Here are formation energy and volume per atom for 20 crystals that contain indium. All values come from PBEsol+D3(BJ) calculations run in GPAW 26.7.0.

```
crystal                formation energy (eV/atom)  volume per atom (Å³)
NaInF4 (R-3m)                               −2.62                12.444
Al2GaInO6 (R3)                              −2.45                 9.654
GaInO3 (R32)                                −1.81                11.129
NaInCl4 (R-3m)                              −1.35                22.662
NaInSe2 (R-3m)                              −0.82                22.533
GaInS2 (P-6m2)                              −0.65                22.510
GaInS2 (R3m)                                −0.65                22.392
AlInP2 (P-4m2)                              −0.33                22.161
Al2InAs2P (I-4m2)                           −0.31                23.012
Al4GaInAs6 (C222)                           −0.30                23.090
Ga2InP3 (P3m1)                              −0.26                21.579
Al2GaIn3As3P3 (Cm)                          −0.23                23.423
AlIn2AsP2 (P3m1)                            −0.22                23.832
Ga2InAs3 (P3m1)                             −0.20                23.993
GaIn5As3P3 (P3m1)                           −0.15                25.046
In2CdSnAs2P2 (Fmm2)                         −0.09                25.737
GaInSbAs (Pmm2)                             −0.08                27.443
Ga2InSb3 (P3m1)                             −0.03                29.496
GaInSb2 (P3m1)                              −0.01                30.366
AlInSi (half-Heusler)                        0.28                20.718
```

GaInSb2 comes out with the largest volume per atom, 30.366 Å³. The smallest volume per atom belongs to Al2GaInO6, at 9.654 Å³. Volume per atom and formation energy tend to go up together here: where the volume per atom is larger, the formation energy is mostly higher as well. Compare Al4GaInAs6 with AlInSi: volume per atom is 23.090 Å³ and 20.718 Å³, formation energy is −0.30 eV/atom and 0.28 eV/atom. So Al4GaInAs6 has the larger volume per atom but the lower formation energy. NaInCl4 also goes against the trend when compared with Ga2InP3. It has the larger volume per atom, 22.662 Å³ to 21.579 Å³, and still its formation energy of −1.35 eV/atom is lower than the −0.26 eV/atom found for Ga2InP3. Where only one element changes down a group, the volume per atom goes up every time: Ga2InP3 21.579 Å³, Ga2InAs3 23.993 Å³, Ga2InSb3 29.496 Å³.

Whether all of these crystals can be made is not something these calculations tell us, and some of them exist only on paper.